Crystals that contain tin: mean nearest-neighbour distance, formation energy, maximum zone-centre phonon frequency without LO shift and density

We ran SevenNet-0+D3(BJ) calculations in SevenNet for 8 crystals that contain tin. The table shows the resulting mean nearest-neighbour distance, formation energy, maximum zone-centre phonon frequency without LO shift and density.

```
crystal       structure  mean nearest-neighbour distance (Å)  formation energy (eV/atom)  max. phonon at Γ, no LO shift (cm⁻¹)  density (g/cm³)
Sn2Se3S            C2/m                                2.684                     -0.4461                                   259            5.784
GeSn3Se7S            Pm                                2.625                     -0.3893                                   264            5.737
ZnSnSe2             R3m                                2.560                     -0.4232                                   233            5.274
Mg4Hf2SiSnN8         P1                                1.964                     -1.1645                                   791            5.684
SnSiO4           I4_1md                                1.815                     -2.1418                                   849            5.779
SiSnN2O              Cc                                1.742                     -1.0204                                   943            4.192
SnSiO4             R-3m                                1.737                     -1.8482                                  1136            2.612
SnSiO4             Imm2                                1.700                     -2.0517                                  1060            2.756
```

Across the table, the mean nearest-neighbour distance ranges from 1.700 Å for SnSiO4 (Imm2) to 2.684 Å for Sn2Se3S. Crystals with a larger mean nearest-neighbour distance mostly have a lower maximum zone-centre phonon frequency without LO shift. Sn2Se3S and ZnSnSe2 break the trend. With 2.684 Å, the mean nearest-neighbour distance of Sn2Se3S is larger than the 2.560 Å of ZnSnSe2. The maximum zone-centre phonon frequency without LO shift of Sn2Se3S is higher, though: 259 cm⁻¹ against 233 cm⁻¹.